Here we collect 7 crystals that contain selenium together with their elastic constant C12, shear modulus and volume per atom. Every value was calculated with vdW-DF-C09, using SIESTA 5.4.2.

| crystal | structure | C12 (GPa) | shear modulus (GPa) | volume per atom (Å³) |
|---|---|---|---|---|
| K2Se | antifluorite | 12.4 | 8 | 36.5 |
| HgSe | zinc blende | 49.8 | 10 | 29.9 |
| CdSe | zinc blende | 48.0 | 13 | 28.8 |
| CaSn3Se4 | Pm-3m | 13.4 | 30 | 27.1 |
| PtSe2 | CdI2 type | 63.8 | 33 | 20.5 |
| Ge3Te2Se | P3m1 | 29.4 | 35 | 25.9 |
| PtSeS | P-3m1 | 66.6 | 39 | 18.9 |

The volume per atom ranges from 18.9 Å³ for PtSeS up to 36.5 Å³ for K2Se. If we compare two crystals, the one with the higher shear modulus will in most cases have the smaller volume per atom. One exception: Ge3Te2Se has a higher shear modulus than PtSe2 (35 GPa against 33 GPa), while its volume per atom is larger (25.9 Å³ against 20.5 Å³).